The table gives density of states near the Fermi level and product of resistivity and mean free path for 18 crystals of two elements, calculated with PBE in VASP 6.6.1. Relaxation of the structures was done first, with PBEsol. The column of mean atomic mass needs no calculation, only the formula.

| crystal | structure | DOS within 0.2 eV of the Fermi level (states/eV per atom) | resistivity × mean free path (×10⁻¹⁶ Ω m²) | mean atomic mass (u) |
|---|---|---|---|---|
| MoSi2 | I4/mmm | 0.09 | 53.10 | 50.7 |
| WSi2 | I4/mmm | 0.08 | 47.85 | 80.0 |
| ScAs | rock salt | 0.14 | 37.84 | 59.9 |
| ScSb | rock salt | 0.18 | 36.89 | 83.4 |
| ScP | rock salt | 0.13 | 36.16 | 38.0 |
| ZrC | rock salt | 0.15 | 31.49 | 51.6 |
| ZrB2 | P6/mmm | 0.10 | 22.73 | 37.6 |
| ZrRu | CsCl type | 0.30 | 15.74 | 96.1 |
| TiRu | CsCl type | 0.27 | 14.39 | 74.5 |
| VSi2 | I4/mmm | 0.40 | 11.43 | 35.7 |
| NiB | Cmcm | 0.28 | 10.89 | 34.8 |
| Ga2Au | antifluorite | 0.31 | 10.20 | 112.1 |
| CuPt | R-3m | 0.41 | 8.04 | 129.3 |
| NbC | rock salt | 0.36 | 7.14 | 52.5 |
| TaB2 | P6/mmm | 0.32 | 5.70 | 67.5 |
| VRu | CsCl type | 1.53 | 5.01 | 76.0 |
| RhRu | P-3m1 | 1.01 | 4.90 | 102.0 |
| PtRh | P-3m1 | 1.78 | 4.68 | 149.0 |

A larger product of resistivity and mean free path tends to go with a lower density of states near the Fermi level, though not in every case. Not every pair follows the tendency. ScSb has a larger product of resistivity and mean free path than ZrB2 (36.89 ×10⁻¹⁶ Ω m² and 22.73 ×10⁻¹⁶ Ω m²), but its density of states near the Fermi level is higher (0.18 states/eV per atom and 0.10 states/eV per atom). ScP 36.16 ×10⁻¹⁶ Ω m², ScAs 37.84 ×10⁻¹⁶ Ω m², ScSb 36.89 ×10⁻¹⁶ Ω m²: one element goes down the group, and the product of resistivity and mean free path goes up and down.